### Cohesive energies, calculated for crystals of two elements

For 10 crystals of two elements, cohesive energies were calculated with PBE+D3(BJ) in the unnamed code, and the table gives the results. The mean atomic mass is not a calculated result but follows from the formula.

```
crystal              mean atomic mass (u)  cohesive energy (eV/atom)
Be5Au (F-43m)                       40.34                       4.12
RuAl (CsCl type)                    64.03                       6.25
AlPd (CsCl type)                    66.70                       4.96
Rb2S (antifluorite)                 67.67                       2.75
GaAs (Pa-3)                         72.32                       3.35
MgTe (P6_3/mmc)                     75.95                       3.18
CoSb (NiAs type)                    90.35                       4.52
SnSb (Fm-3m)                       120.23                       3.36
ZrAu2 (I4/mmm)                     161.72                       5.33
BiTe (Fm-3m)                       168.29                       3.00
```

The cohesive energy is highest for RuAl and lowest for Rb2S. Knowing the cohesive energy of a crystal here says little about its mean atomic mass.